# Calculated minimum direct gaps of crystals that contain silicon

Calculated values of minimum direct gaps are tabulated for 11 crystals that contain silicon. The method is TASK and the program GPAW. Structural relaxation had been carried out beforehand with r2SCAN. The mean atomic mass is not a calculated result. It follows from the formula.

```
crystal,minimum direct gap (eV),mean atomic mass (u)
Sr2SiO4 (I4/mmm),6.45,38.19
Hf2SiGeO8 (I-4),6.18,48.81
Zr2SiGeO8 (I-4m2),6.12,34.26
SiGeO4 (P2_1/c),4.80,27.45
Zr2HfSiO8 (Immm),3.98,43.08
ZrSiO4 (P2_1/c),3.95,30.55
Ba2SiGeN4 (I-4),3.66,53.93
TiSiO4 (P2_1/c),2.34,23.32
Si11Ge (Pmm2),1.16,31.80
SiGe (Pmna),1.12,50.36
Si3Ge4Sn (Amm2),0.73,61.69
```

Sr2SiO4 has the largest minimum direct gap in the table (6.45 eV) and Si3Ge4Sn the smallest (0.73 eV). No consistent trend connects the minimum direct gap with the mean atomic mass in the table.